For 6 films that contain oxygen, the density of states near the Fermi level and work function were calculated with PBEsol, using CP2K 2026.2, and are listed below. The crystal structures were relaxed beforehand with PBE.

| crystal | crystal structure | film | DOS within 0.2 eV of the Fermi level (states/eV per atom) | work function (eV) |
|---|---|---|---|---|
| LiTiO2(100) | I4_1/amd | 4.1 Å | 0.5 | 2.0 |
| TiNbO4(100) | I-4m2 | 5.9 Å | 0.3 | 4.0 |
| PtIrO4(100) | P-42_1m | 6.9 Å | 0.8 | 6.8 |
| IrO2(100) | rutile | 11.4 Å | 0.8 | 6.2 |
| CoPdO2(11-20) | R-3m | 5.7 Å | 0.7 | 4.7 |
| CuO(101) | P4_2/mmc | 5.1 Å | 0.7 | 5.7 |

Across the table, the work function mostly increases with the density of states near the Fermi level. LiTiO2(100) and TiNbO4(100) depart from this tendency. The density of states near the Fermi level of LiTiO2(100) is higher (0.5 states/eV per atom against 0.3 states/eV per atom), but its work function is smaller (2.0 eV against 4.0 eV).